# Distance to the site's neighbours and change in volume per atom of point defects in crystals that contain carbon, calculated values

This brief covers 12 point defects in crystals that contain carbon. Their distance to the site's neighbours and change in volume per atom, as listed in the table, were calculated with PET-OMAD-S in UPET 0.3.1.

```
crystal	crystal structure	defect	mean distance to neighbours (Å)	change in volume (%)
MoSiC2	P6_3mc	25% N	1.91	-3.56
Ta2C	CdI2 type	Mo-doped, cell of 27 atoms	2.15	-0.56
TaNb3C4	Pmm2	Mo-doped, cell of 32 atoms	2.23	-0.49
Hf2VC3	P2/m	25% Sc	2.33	-0.28
Zr5C2N3	R-3m	6.67% Hf	2.24	-0.22
NbC	rock salt	3.7% N	2.29	-0.09
NbW2CN2	Amm2	10% O	2.24	0.35
Al2CS	R3m	14.3% P	1.82	0.56
HfC	I4/mmm	25% P, +1% biaxial strain in the (001) plane	2.39	3.87
Sc2C	CdI2 type	11.1% Ge	2.55	4.45
ZnCdC2O6	R-3	25% Ga	1.76	4.92
Be2C	antifluorite	P-doped, cell of 24 atoms	2.07	8.57
```

Comparing change in volume per atom with distance to the site's neighbours across the table reveals no clear trend. The change in volume per atom ranges from −3.56 % for MoSiC2 with 25% N to 8.57 % for P-doped Be2C.